**Table of density of states near the Fermi level, change in volume per atom and distance to the site's neighbours for point defects in crystals that contain zirconium**

For 8 point defects in crystals that contain zirconium, the density of states near the Fermi level, change in volume per atom and distance to the site's neighbours were calculated with PBEsol, using VASP 6.6.1. The results are given in the table below.

```
crystal	crystal structure	defect	DOS within 0.4 eV of the Fermi level (states/eV per atom)	change in volume (%)	mean distance to neighbours (Å)
Zr3Ti5Si8	Pm	20% Ag	0.52	1.784	2.7201
Zr4Ni2N	Fd-3m	Sn-doped, cell of 28 atoms	0.93	-0.490	2.6533
ZrHfCN	R3m	6.25% Pb	0.18	1.042	2.4384
Zr3HfCN3	P3m1	F-doped, cell of 32 atoms	0.27	0.173	2.3952
ZrTaC2	P-3m1	Hf-doped, cell of 36 atoms	0.25	-0.234	2.2945
ZrN	Cmcm	6.25% C, −1.5% biaxial strain in the (11-20) plane	0.25	0.285	2.2628
ZrNbC2	R-3m	W-doped, cell of 28 atoms	0.30	-0.675	2.2069
ZrTi2N3	I4/mmm	Mo-doped, cell of 30 atoms	0.41	-1.689	2.1677
```

- The change in volume per atom ranges from −1.689 % for Mo-doped ZrTi2N3 to 1.784 % for Zr3Ti5Si8 with 20% Ag.
- The table shows a tendency for the change in volume per atom to be larger in crystals whose distance to the site's neighbours is larger.
- One exception concerns Sn-doped Zr4Ni2N and ZrN with 6.25% C. The distance to the site's neighbours is larger for Sn-doped Zr4Ni2N (2.6533 Å) than for ZrN with 6.25% C (2.2628 Å), while the change in volume per atom of Sn-doped Zr4Ni2N, at −0.490 %, is smaller than that of ZrN with 6.25% C, at 0.285 %.